# Calculated lattice parameter a, density and formation energy, crystals of space group P4_132 that contain silicon

This table holds lattice parameter a, density and formation energy of 6 crystals of space group P4_132 that contain silicon. None of it is measured. I calculated everything with PBEsol in VASP. The mean atomic mass is not a calculated result. It follows from the formula.

```
crystal,mean atomic mass (u),a (Å),density (g/cm³),formation energy (eV/atom)
EuSi2,69,6.3305,5.449,-0.50
LaSi2,65,6.3706,5.012,-0.52
BaSi2,64,6.6645,4.342,-0.43
SrSi2,48,6.4960,3.484,-0.41
CaSi2,32,6.3212,2.531,-0.38
NaSi2,26,6.3658,2.038,0.11
```

Of all entries, EuSi2 has the highest density (5.449 g/cm³) and NaSi2 the lowest (2.038 g/cm³). The order by mean atomic mass and the order by density agree without exception.